Computed volume per atom, density and density of states near the Fermi level for crystals with the zinc-blende structure that contain nitrogen

Calculated values of volume per atom, density and density of states near the Fermi level for 6 crystals with the zinc-blende structure that contain nitrogen are collected in the table. All calculations used PBE and were run in GPAW 26.7.0.

| crystal | volume per atom (Å³) | density (g/cm³) | DOS within 0.2 eV of the Fermi level (states/eV per atom) |
|---|---|---|---|
| FeN | 9.611 | 6.0 | 0.66 |
| NbN | 13.419 | 6.6 | 0.69 |
| HfN | 14.925 | 10.7 | 0.33 |
| TaN | 13.491 | 12.0 | 0.67 |
| MoN | 12.496 | 7.3 | 1.09 |
| CoN | 9.676 | 6.3 | 0.75 |

Crystals with a larger volume per atom tend to have a higher density as well. Compared with MoN, NbN has a larger volume per atom (13.419 Å³ against 12.496 Å³) but a lower density (6.6 g/cm³ against 7.3 g/cm³), contrary to the trend.

Density follows directly from two quantities: the mean atomic mass and the volume per atom. Their ratio, in u per Å³, times 1.6605 gives g/cm³. HfN has the largest volume per atom in the table, at 14.925 Å³, and FeN the smallest, at 9.611 Å³. Densities from PBE are usually slightly too low, as its volumes are slightly larger than measured.